Calculations with PBEsol in GPAW 26.7.0 give the Drude plasma energy, elastic constant C44 and product of resistivity and mean free path of 9 crystals that contain aluminium, collected in the table.

| crystal | structure | Drude plasma energy (eV) | C44 (GPa) | resistivity × mean free path (×10⁻¹⁶ Ω m²) |
|---|---|---|---|---|
| AlCu2Pt | P-3m1 | 6.494 | 60.3 | 8.9 |
| AlNiRh | P3m1 | 5.265 | 71.9 | 9.2 |
| AlCo2W | P4/mmm | 4.702 | 185.0 | 12.5 |
| AlNiCu | P3m1 | 5.886 | 58.1 | 8.7 |
| AlCu3 | Cu3Au type | 8.888 | 97.4 | 7.0 |
| AlRh | CsCl type | 4.913 | 116.0 | 16.9 |
| ScAl3 | Cu3Au type | 5.750 | 75.7 | 13.2 |
| Al2Ir | P4/mmm | 6.670 | 64.0 | 11.7 |
| AlGaIr2 | P4/mmm | 4.709 | 107.0 | 19.0 |

At the extremes of elastic constant C44 lie AlCo2W, with 185.0 GPa, and AlNiCu, with 58.1 GPa. In most cases, the Drude plasma energy is lower where the elastic constant C44 is higher. The trend does not hold for AlCu3 and AlNiCu. Although the elastic constant C44 of AlCu3 is higher (97.4 GPa versus 58.1 GPa), its Drude plasma energy, 8.888 eV, is higher than that of AlNiCu, 5.886 eV.